### Results for films with (110) faces (minimum direct gap, electron affinity and surface energy)

What follows are calculated minimum direct gap, electron affinity and surface energy for 7 films with (110) faces. I did the calculations in GPAW at the PBEsol level.

\begin{tabular}{lrrrrr}
\hline
crystal & crystal structure & film & minimum direct gap (eV) & electron affinity (eV) & surface energy (J/m²) \\
\hline
LuPO4(110) & I4\_1/amd & 9.6 Å & 4.723 & 2.8 & 0.989 \\
CsF(110) & rock salt & 12.6 Å & 4.458 & 0.7 & 0.261 \\
CdF2(110) & fluorite & 15.2 Å & 3.000 & 4.6 & 0.578 \\
TiO2(110) & I4\_1/amd & 10.7 Å & 2.430 & 4.5 & 1.213 \\
Cd2As2O7(110) & C2/m & 5.5 Å & 2.241 & 5.4 & 0.582 \\
InN(110) & zinc blende & 7.0 Å & 0.663 & 4.7 & 1.453 \\
HgS(110) & zinc blende & 18.7 Å & 0.221 & 5.3 & 0.258 \\
\hline
\end{tabular}

As far as I can see, minimum direct gap tends to drop as electron affinity rises in this set. One case that goes against this is LuPO4(110) and CsF(110): LuPO4(110) has the larger electron affinity of the two (2.8 eV against 0.7 eV), yet its minimum direct gap of 4.723 eV is larger than the 4.458 eV of CsF(110). Take Cd2As2O7(110) and HgS(110): the electron affinity hardly differs (5.4 eV against 5.3 eV), while the minimum direct gap goes from 2.241 eV to 0.221 eV. The electron affinity ranges from 0.7 eV for CsF(110) up to 5.4 eV for Cd2As2O7(110).